Values for elastic constant C13 and minimum optical phonon frequency of 16 crystals of space group P-3m1 come from PET-OMat-S calculations run in UPET.

| crystal | C13 (GPa) | min. optical phonon at Γ (cm⁻¹) |
|---|---|---|
| Sn2PbSe2S | 40.41 | -31.5 |
| Co2CuAuSn2 | 84.29 | 67.8 |
| MgTl2C2 | 27.39 | 35.6 |
| TaV5Si2C4 | 157.28 | 76.3 |
| AuPtSn2 | 74.19 | 54.4 |
| CaMn3Te4 | 22.98 | 50.3 |
| Zr2VCN2 | 138.22 | 146.7 |
| MgHfAg2Se4 | 40.56 | 10.4 |
| ScMn2Sb2 | 21.30 | 66.2 |
| TiCrSb2 | 63.70 | 130.7 |
| FeCo2Si6 | 89.42 | 100.8 |
| Zr4BS2N | 97.75 | 95.7 |
| Na2CuCl3 | 21.98 | -34.0 |
| NaLiIn2Te2 | 4.59 | 54.3 |
| MnZnS2 | 46.14 | 55.0 |
| Hf2VO6 | 198.02 | 88.0 |

At 146.7 cm⁻¹, the minimum optical phonon frequency of Zr2VCN2 is the highest here. The minimum optical phonon frequency of Na2CuCl3, -34.0 cm⁻¹, is the lowest. Where the elastic constant C13 is higher, the minimum optical phonon frequency is mostly higher as well. MgHfAg2Se4 breaks the pattern relative to ScMn2Sb2, with a higher elastic constant C13 (40.56 GPa vs 21.30 GPa) but a lower minimum optical phonon frequency (10.4 cm⁻¹ vs 66.2 cm⁻¹). A further case is Sn2PbSe2S, whose elastic constant C13 of 40.41 GPa is higher than the 4.59 GPa of NaLiIn2Te2, even though its minimum optical phonon frequency of -31.5 cm⁻¹ is lower than the 54.3 cm⁻¹ of NaLiIn2Te2. Mean minimum optical phonon frequency: 103.7 cm⁻¹ for the 3 crystals that contain vanadium, 50.4 cm⁻¹ for the others.

The table reports imaginary frequencies as negative numbers. Seeing one means the structure is not stable in this form.